The table holds calculated density and volume per atom. It covers 10 crystals of space group P-3m1 that contain ruthenium. The calculations used PBE in SIESTA.

```json
[
  {"crystal": "Zr2AlRu3", "density (g/cm³)": 8.71, "volume per atom (Å³)": 16.289},
  {"crystal": "ZrAl2Ru3", "density (g/cm³)": 8.27, "volume per atom (Å³)": 15.014},
  {"crystal": "IrRu", "density (g/cm³)": 17.15, "volume per atom (Å³)": 14.195},
  {"crystal": "RhRu", "density (g/cm³)": 12.08, "volume per atom (Å³)": 14.023},
  {"crystal": "Nb4Ru2CN", "density (g/cm³)": 8.95, "volume per atom (Å³)": 13.916},
  {"crystal": "Al3RhRu2", "density (g/cm³)": 7.85, "volume per atom (Å³)": 13.610},
  {"crystal": "Al3NiRu2", "density (g/cm³)": 7.21, "volume per atom (Å³)": 13.118},
  {"crystal": "Al3CoRu2", "density (g/cm³)": 7.25, "volume per atom (Å³)": 13.058},
  {"crystal": "TaRu3N4", "density (g/cm³)": 10.26, "volume per atom (Å³)": 10.927},
  {"crystal": "HfRu2N3", "density (g/cm³)": 11.21, "volume per atom (Å³)": 10.439}
]
```

The highest density belongs to IrRu, at 17.15 g/cm³. The lowest density belongs to Al3NiRu2, at 7.21 g/cm³. In this table the density and the volume per atom show no clear relation. We use one relation throughout. Density in g/cm³ is 1.6605 times the mean atomic mass in u, divided by the volume per atom in Å³. The mean density is 7.86 g/cm³ for the 5 crystals that contain aluminium, and 11.93 g/cm³ for the rest.